This page collects the calculated change in volume per atom, density of states near the Fermi level and distance to the site's neighbours of 6 point defects in crystals that contain oxygen, obtained with PBE+D3(BJ) in Quantum ESPRESSO.

| crystal | crystal structure | defect | change in volume (%) | DOS within 0.4 eV of the Fermi level (states/eV per atom) | mean distance to neighbours (Å) |
|---|---|---|---|---|---|
| SnO | P4/nmm | F-doped, cell of 32 atoms | -1.2 | 0.07 | 2.40 |
| CdSn5O6 | Pmm2 | 8.33% N | 0.9 | 0.11 | 2.19 |
| GaAgSO | Pmm2 | 25% Cl | 1.4 | 0.13 | 2.58 |
| Sr2CuBr2O2 | I4/mmm | S-doped, cell of 35 atoms | -1.5 | 0.17 | 2.80 |
| CuSnO2 | P4mm | Al-doped, cell of 32 atoms | 2.2 | 0.27 | 1.84 |
| LiO8 | C2/m | N-doped, cell of 36 atoms | 1.5 | 0.28 | 1.14 |

In most cases, a crystal with a larger change in volume per atom has a smaller distance to the site's neighbours. GaAgSO with 25% Cl goes against this: its change in volume per atom is larger than that of F-doped SnO (1.4 % against -1.2 %), yet its distance to the site's neighbours is larger (2.58 Å against 2.40 Å). Of all entries, Al-doped CuSnO2 has the largest change in volume per atom (2.2 %) and S-doped Sr2CuBr2O2 the smallest change in volume per atom (-1.5 %).